The table lists 12 aluminium vacancies in crystals that contain nitrogen. For each crystal it gives the maximum atomic spin moment, defect formation energy, gap between filled and empty levels and outward shift of the neighbours. All values were calculated with PBE in VASP.

```
crystal     crystal structure                                                                               defect  max. spin moment of an atom (μB)  defect formation energy (eV)  gap between filled and empty levels (eV)  mean outward shift of neighbours (Å)
Al4PN3                     Pm  Al vacancy (site 4 of 4), +1.5% biaxial strain in the (001) plane, cell of 31 atoms                               0.3                          6.16                                      0.00                                 0.438
AlGaIn2N4                P3m1                                                         Al vacancy, cell of 31 atoms                               0.4                          7.91                                      0.00                                 0.336
ScAlN2                    R3m                                                         Al vacancy, cell of 27 atoms                               0.5                          8.19                                      0.49                                 0.405
YAl3Ga2N6                  Cm                                           Al vacancy (site 3 of 3), cell of 35 atoms                               0.5                          8.41                                      0.05                                 0.300
AlGa2N3                  P3m1                                                         Al vacancy, cell of 23 atoms                               0.5                          8.43                                      0.26                                 0.259
Ga3AlN4                    Cm                                           Al vacancy (site 1 of 2), cell of 31 atoms                               0.5                          8.72                                      0.00                                 0.271
Al3Ga2InN6                 Cm                                           Al vacancy (site 3 of 3), cell of 35 atoms                               0.5                          8.78                                      0.02                                 0.296
Al2GaInN4                 I-4                                           Al vacancy (site 1 of 2), cell of 31 atoms                               0.5                          8.87                                      0.25                                 0.243
Al2Ga3InN6                 Cm                                           Al vacancy (site 1 of 2), cell of 35 atoms                               0.4                          8.97                                      0.11                                 0.243
InAlN2                 Pmc2_1                                                         Al vacancy, cell of 31 atoms                               0.4                          8.98                                      0.29                                 0.308
Al2GaN3                    R3                                           Al vacancy (site 1 of 2), cell of 47 atoms                               0.4                          9.02                                      0.65                                 0.201
Al5GaN6                    R3                                           Al vacancy (site 3 of 3), cell of 47 atoms                               0.4                          9.07                                      0.70                                 0.199
```

The defect formation energy mostly grows with the gap between filled and empty levels. A few crystals may break this pattern. An exception: the Al vacancy in ScAlN2 has a gap between filled and empty levels of 0.49 eV, above the 0.02 eV of the Al vacancy in Al3Ga2InN6. Its defect formation energy, 8.19 eV, is lower than the 8.78 eV of the Al vacancy in Al3Ga2InN6.